# Worked example: density of states near the Fermi level and formation energy of crystals of space group R-3m that contain silicon

We start from a table of 6 crystals of space group R-3m that contain silicon. For each one it gives the density of states near the Fermi level and formation energy, as calculated with PBEsol in CP2K 2026.2.

| crystal | DOS within 0.2 eV of the Fermi level (states/eV per atom) | formation energy (eV/atom) |
|---|---|---|
| TaMoSi2 | 0.86 | 0.10 |
| TaNbSi2 | 0.61 | -0.16 |
| CoCuSi4 | 0.26 | -0.19 |
| TiTaSi2 | 0.60 | -0.32 |
| IrRuSi4 | 0.40 | -0.44 |
| CoNiSi4 | 0.18 | -0.50 |

Crystals with a higher density of states near the Fermi level mostly have a higher formation energy as well. Not every pair follows this. Although TiTaSi2 has a higher density of states near the Fermi level than CoCuSi4 (0.60 states/eV per atom against 0.26 states/eV per atom), its formation energy is lower (-0.32 eV/atom against -0.19 eV/atom). The density of states near the Fermi level ranges from 0.18 states/eV per atom for CoNiSi4 up to 0.86 states/eV per atom for TaMoSi2.